**Ionisation energy and minimum direct gap computed for films that contain germanium**

Below are the ionisation energy and minimum direct gap of 11 films that contain germanium. The calculations used TPSS as implemented in VASP 6.6.1. These calculations start from structures relaxed with PBEsol.

<table>
<tr><th>crystal</th><th>crystal structure</th><th>film</th><th>ionisation energy (eV)</th><th>minimum direct gap (eV)</th></tr>
<tr><td>GeSnTeSe(110)</td><td>P4mm</td><td>11.8 Å</td><td>4.301</td><td>0.67</td></tr>
<tr><td>GeSnO4(100)</td><td>Cmmm</td><td>12.9 Å</td><td>8.019</td><td>0.97</td></tr>
<tr><td>GeSe(11-20)</td><td>R3m</td><td>15.7 Å</td><td>4.757</td><td>0.65</td></tr>
<tr><td>SiGe3(10-10)</td><td>P6_3mc</td><td>13.7 Å, H-capped</td><td>4.400</td><td>0.69</td></tr>
<tr><td>Y2HfGeO7(010)</td><td>Cm</td><td>9.3 Å</td><td>5.744</td><td>4.03</td></tr>
<tr><td>SiGeO4(100)</td><td>P2_1</td><td>4.4 Å</td><td>8.429</td><td>4.41</td></tr>
<tr><td>Ge2TeS(010)</td><td>Cm</td><td>11.9 Å</td><td>4.776</td><td>0.86</td></tr>
<tr><td>Ge4SnTe4Se(11-20)</td><td>R3m</td><td>4.2 Å</td><td>4.503</td><td>0.67</td></tr>
<tr><td>GeSe2(010)</td><td>Fdd2</td><td>9.8 Å</td><td>5.744</td><td>1.21</td></tr>
<tr><td>Si3Ge2(110)</td><td>C2/m</td><td>7.7 Å, H-capped</td><td>4.882</td><td>1.76</td></tr>
<tr><td>TiGeO4(001)</td><td>P2_1/c</td><td>4.9 Å</td><td>7.144</td><td>2.73</td></tr>
</table>

Of all entries, SiGeO4(100) has the largest minimum direct gap (4.41 eV) and GeSe(11-20) the smallest minimum direct gap (0.65 eV). There is a tendency for the minimum direct gap to be larger when the ionisation energy is higher. GeSnO4(100) and Y2HfGeO7(010) go against this tendency. GeSnO4(100) has the higher ionisation energy (8.019 eV against 5.744 eV), yet its minimum direct gap is smaller: 0.97 eV against 4.03 eV. Averaged over the 4 crystals that contain oxygen, the minimum direct gap is 3.04 eV. For the rest it is 0.93 eV.